This table collects calculated elastic constant C12, longitudinal speed of sound and shear modulus for 20 crystals that contain zirconium. The calculations used r2SCAN and were carried out in VASP.

| crystal | structure | C12 (GPa) | longitudinal speed of sound (km/s) | shear modulus (GPa) |
|---|---|---|---|---|
| ZrCr2 | cubic Laves | 161.1 | 5.989 | 51 |
| ZrNF | half-Heusler | 99.5 | 7.332 | 76 |
| BaZrO3 | cubic perovskite | 85.7 | 6.976 | 101 |
| ZrB2 | P6/mmm | 55.0 | 9.617 | 238 |
| ZrTaSi2 | P4/mmm | 150.9 | 5.469 | 64 |
| ZrAlCu2 | Heusler | 116.1 | 5.586 | 54 |
| ZrCrN2 | P4/mmm | 121.2 | 8.242 | 155 |
| PbZrO3 | cubic perovskite | 92.2 | 5.971 | 86 |
| ZrSiCN | P4/mmm | 60.8 | 8.826 | 155 |
| ZrTiC2 | P4/mmm | 130.7 | 9.045 | 176 |
| ZrSeO | P4/nmm | 133.2 | 6.132 | 80 |
| BaCaZr2O6 | P4/mmm | 86.0 | 7.300 | 86 |
| Zr3Ga | Cu3Au type | 79.5 | 5.099 | 57 |
| ZrHfC2 | P4/mmm | 129.4 | 7.136 | 184 |
| ZrMoC2 | P4/mmm | 206.7 | 8.350 | 186 |
| ZrSiSe4 | I4_1/amd | 25.9 | 4.931 | 34 |
| ZrSiS4 | I4_1/amd | 31.0 | 6.725 | 44 |
| ZrH2 | I4/mmm | 97.0 | 5.575 | 27 |
| ZrCo2 | cubic Laves | 150.5 | 6.109 | 92 |
| ZrSiGeSnO8 | I-4m2 | 66.2 | 7.867 | 94 |

The largest and smallest values of longitudinal speed of sound are found for ZrB2 (9.617 km/s) and ZrSiSe4 (4.931 km/s) respectively. The longitudinal speed of sound mostly increases along with the shear modulus, with some exceptions. One exception is ZrTaSi2 compared with ZrSiS4. Its shear modulus of 64 GPa exceeds the 44 GPa of ZrSiS4, while its longitudinal speed of sound of 5.469 km/s is lower than the 6.725 km/s of ZrSiS4. A further case concerns ZrCo2 and ZrNF. Here ZrCo2 has the higher shear modulus, 92 GPa against 76 GPa for ZrNF, and its longitudinal speed of sound (6.109 km/s) is still lower than that of ZrNF (7.332 km/s). Averaged over the 4 crystals that contain carbon, the longitudinal speed of sound is 8.339 km/s. For the rest of the table the mean is 6.558 km/s.